**Surface energy and work function of films with (110) faces**

The table below gathers 7 films with (110) faces and gives their surface energy and work function, all calculated with r2SCAN in VASP.

```
crystal          crystal structure    film  surface energy (J/m²)  work function (eV)
Ir(110)                        fcc   4.1 Å                   3.05                4.76
WMo2(110)                   I4/mmm   4.4 Å                   3.03                4.49
Hf2InPt2Sb(110)              I-42d   6.7 Å                   1.85                4.35
TiFe(110)                CsCl type   4.1 Å                   2.80                4.32
ZrPtSn(110)           half-Heusler  13.6 Å                   1.91                4.19
MgSc(110)                CsCl type  15.1 Å                   1.18                3.86
SrCd(110)                CsCl type  11.2 Å                   0.57                2.84
```

The surface energy spans a range from 0.57 J/m² for SrCd(110) up to 3.05 J/m² for Ir(110). In most cases, the crystals with the higher surface energy are also the ones with the larger work function. The trend does not always hold. TiFe(110) has a higher surface energy than Hf2InPt2Sb(110) (2.80 J/m² against 1.85 J/m²), yet its work function is smaller: 4.32 eV compared with 4.35 eV.